The maximum zone-centre phonon frequency without LO shift, minimum optical phonon frequency, mean nearest-neighbour distance and lattice parameter c of 6 crystals of the CdI2 type that contain selenium were calculated with optB88-vdW, using CP2K 2026.2, and are collected in the table.

| crystal | max. phonon at Γ, no LO shift (cm⁻¹) | min. optical phonon at Γ (cm⁻¹) | mean nearest-neighbour distance (Å) | c (Å) |
|---|---|---|---|---|
| TaSe2 | 256.75 | 143.30 | 2.6169 | 6.3706 |
| SiSe2 | 450.47 | 125.20 | 2.5056 | 6.1921 |
| PtSe2 | 216.01 | 161.61 | 2.5556 | 5.2165 |
| SnSe2 | 225.99 | 117.28 | 2.7823 | 6.1136 |
| GeSe2 | 257.21 | 104.87 | 2.6247 | 6.0916 |
| TiSe2 | 281.74 | 120.26 | 2.5712 | 6.1288 |

On the whole, the minimum optical phonon frequency is lower where the mean nearest-neighbour distance is larger. TaSe2 and SiSe2 go against this: TaSe2 has the larger mean nearest-neighbour distance (2.6169 Å against 2.5056 Å), yet its minimum optical phonon frequency is higher (143.30 cm⁻¹ against 125.20 cm⁻¹).